## Computed values for crystals that contain copper: elastic constant C12 and density

For 9 crystals that contain copper we have calculated the elastic constant C12 and density with SevenNet-l3i5, using SevenNet, and the results are collected in the following table.

| crystal | structure | C12 (GPa) | density (g/cm³) |
|---|---|---|---|
| Al4CoCu2Rh | P4/mmm | 158 | 6.378 |
| NaCu3O2 | R-3m | 61 | 4.535 |
| MnCu3N | P4/mmm | 100 | 7.530 |
| AlInCu2Se4 | P-3m1 | 31 | 4.899 |
| AlCuAu2 | I-4m2 | 157 | 12.727 |
| Al8NiCuW2 | P4/mmm | 109 | 5.525 |
| Zr2CuPt | P4/mmm | 120 | 10.072 |
| NiCu2Pb | Heusler | 104 | 10.901 |
| InCuF4 | R-3m | 68 | 5.466 |

The highest density in the table belongs to AlCuAu2 (12.727 g/cm³), the lowest to NaCu3O2 (4.535 g/cm³). On the whole, the density is higher where the elastic constant C12 is higher. This is a tendency, not a strict law.

The tendency does not hold for Al4CoCu2Rh and NiCu2Pb. Here the crystal with the higher elastic constant C12, Al4CoCu2Rh (158 GPa against 104 GPa), has the lower density: 6.378 g/cm³ against 10.901 g/cm³. Compare Al4CoCu2Rh and AlCuAu2, whose elastic constant C12 values, 158 GPa and 157 GPa, nearly coincide. The density is 6.378 g/cm³ for Al4CoCu2Rh and 12.727 g/cm³ for AlCuAu2, a clear difference.